This table gives the formation energy, density of states near the Fermi level and lattice parameter c of 6 crystals of space group C222 that contain tungsten as calculated with PBEsol in the unnamed code.

```
crystal	formation energy (eV/atom)	DOS within 0.2 eV of the Fermi level (states/eV per atom)	c (Å)
NbGa6W2	-0.0033	0.63	6.70
NbAl6W2	-0.0474	0.77	6.81
TaW2Ge6	-0.0706	0.35	6.70
NbW2Ge6	-0.1233	0.34	6.71
NbW2Si6	-0.4835	0.24	6.53
Ti2WSi6	-0.6133	0.27	6.48
```

The largest lattice parameter c in this set belongs to NbAl6W2 (6.81 Å) and the smallest to Ti2WSi6 (6.48 Å). The density of states near the Fermi level and the lattice parameter c move mostly in the same direction: a higher density of states near the Fermi level usually goes with a larger lattice parameter c. The tendency does not hold for NbGa6W2 compared with NbW2Ge6. With 0.63 states/eV per atom its density of states near the Fermi level is higher than the 0.34 states/eV per atom of NbW2Ge6, while its lattice parameter c of 6.70 Å is smaller than 6.71 Å.